# Computed values of density, volume per atom and band gap for crystals that contain zirconium

This table presents the density, volume per atom and band gap of 10 crystals that contain zirconium. The values were computed with PBEsol using CP2K.

<table>
<tr><th>crystal</th><th>structure</th><th>density (g/cm³)</th><th>volume per atom (Å³)</th><th>band gap (eV)</th></tr>
<tr><td>ZrWN</td><td>P4/nmm</td><td>11.321</td><td>14.13</td><td>0.000</td></tr>
<tr><td>ZrSiC2</td><td>P3m1</td><td>4.507</td><td>13.20</td><td>0.819</td></tr>
<tr><td>ZrHf2TaO8</td><td>Pmm2</td><td>9.826</td><td>10.66</td><td>0.000</td></tr>
<tr><td>ZrHfSe4</td><td>Pc</td><td>7.131</td><td>22.73</td><td>0.316</td></tr>
<tr><td>BaZrAl2O6</td><td>R32</td><td>5.713</td><td>11.00</td><td>3.034</td></tr>
<tr><td>ZrHfN2</td><td>P-6m2</td><td>10.601</td><td>11.66</td><td>0.000</td></tr>
<tr><td>ZrSnPb2O6</td><td>P4mm</td><td>8.316</td><td>14.38</td><td>2.250</td></tr>
<tr><td>Zr2SiGeO8</td><td>C2/m</td><td>5.230</td><td>10.88</td><td>1.106</td></tr>
<tr><td>Zr2HfN3</td><td>C2/m</td><td>9.579</td><td>11.64</td><td>0.000</td></tr>
<tr><td>ZrHf2Pb3O9</td><td>Amm2</td><td>9.431</td><td>14.25</td><td>2.487</td></tr>
</table>

As a rule, those crystals whose density is higher have a band gap that is smaller. Not every crystal fits. ZrHf2Pb3O9 has a higher density than ZrSiC2 (9.431 g/cm³ against 4.507 g/cm³), but a larger band gap (2.487 eV against 0.819 eV).

As is usual for PBEsol, the calculated band gaps are likely smaller than measured ones.